The lattice parameter c, volume per atom and density of 8 crystals of space group P4/nmm that contain mercury appear in the table that follows. They come from calculations with r2SCAN, carried out in the unnamed code. We should add that the mean atomic mass comes from the formula of each crystal rather than from the calculations.

| crystal | c (Å) | volume per atom (Å³) | mean atomic mass (u) | density (g/cm³) |
|---|---|---|---|---|
| NaHgP | 7.0522 | 22.420 | 85 | 6.3 |
| KNaInHg | 9.8268 | 30.982 | 94 | 5.1 |
| NaScInHg | 7.3208 | 22.514 | 96 | 7.1 |
| NaSrInHg | 8.0895 | 29.194 | 107 | 6.1 |
| CuHgAs | 7.3043 | 18.502 | 113 | 10.1 |
| CaHgBiF | 9.5736 | 23.165 | 117 | 8.4 |
| NaEuInHg | 7.8665 | 27.385 | 123 | 7.4 |
| NaGdInHg | 7.5318 | 25.299 | 124 | 8.1 |

- As a general tendency, where the lattice parameter c is larger, the volume per atom is larger too.
- This does not hold for every pair. Although the lattice parameter c of CaHgBiF (9.5736 Å) is larger than that of NaEuInHg (7.8665 Å), the volume per atom of CaHgBiF is smaller: 23.165 Å³ against 27.385 Å³.
- The 5 crystals that contain indium have a mean volume per atom of 27.075 Å³, while the others average 21.362 Å³.